Shown below are 7 point defects in crystals that contain silicon with their maximum gap near the Fermi level, change in volume per atom and substitution energy. All values were calculated with PBEsol using VASP 6.6.1.

```
crystal,crystal structure,defect,max. gap near the Fermi level (eV),change in volume (%),substitution energy (eV)
Si7Ge,P-43m,"Sn-doped, cell of 32 atoms",0.2,1.46,0.51
CaSiO3,P-1,"B-doped, cell of 30 atoms",4.4,-2.41,3.76
Zn2SiGeP4,I-4,"B-doped, cell of 32 atoms",1.0,-2.80,1.16
BaAl2Si2O8,P-3,"Sn-doped, cell of 39 atoms",4.0,2.87,5.30
Si5SnC6,Cm,"B-doped, cell of 24 atoms",1.5,-2.87,2.11
SiC,Cmc2_1,"B-doped, +2% biaxial strain in the (11-20) plane, cell of 32 atoms",1.2,0.21,1.86
Si4Ge,R3m,"Sn-doped, cell of 30 atoms",0.4,1.61,0.53
```

In this table, the maximum gap near the Fermi level and the change in volume per atom show no clear relation to each other. The largest change in volume per atom in the table belongs to Sn-doped BaAl2Si2O8 (2.87 %), the smallest to B-doped Si5SnC6 (-2.87 %).